Below are the density and volume per atom of 9 crystals with the fluorite structure, obtained from PW91 calculations in VASP 6.6.1. The mean atomic mass is independent of the calculations, being determined by the formula.

```
crystal  density (g/cm³)  mean atomic mass (u)  volume per atom (Å³)
HfO2                10.7                 70.16                 10.87
PtSn2               10.2                144.17                 23.54
HfS2                 6.7                 80.87                 20.07
GaSn2                6.1                102.38                 27.70
ZrS2                 4.2                 51.78                 20.48
SrF2                 4.2                 41.87                 16.71
SrBr2                4.0                 82.48                 34.44
MgF2                 3.4                 20.77                 10.27
CaF2                 3.1                 26.02                 13.79
```

Crystals with a larger volume per atom tend to have a higher mean atomic mass as well. Compared with HfO2, SrF2 has a larger volume per atom (16.71 Å³ against 10.87 Å³) but a lower mean atomic mass (41.87 u against 70.16 u), contrary to the trend. SrBr2 has the largest volume per atom in the table, at 34.44 Å³, and MgF2 the smallest, at 10.27 Å³. In the series MgF2 10.27 Å³, CaF2 13.79 Å³, SrF2 16.71 Å³, where a single element descends one group of the periodic table, the volume per atom grows at each step. Of the crystals listed, 3 contain fluorine. Their volume per atom averages 13.59 Å³, that of the others 22.85 Å³.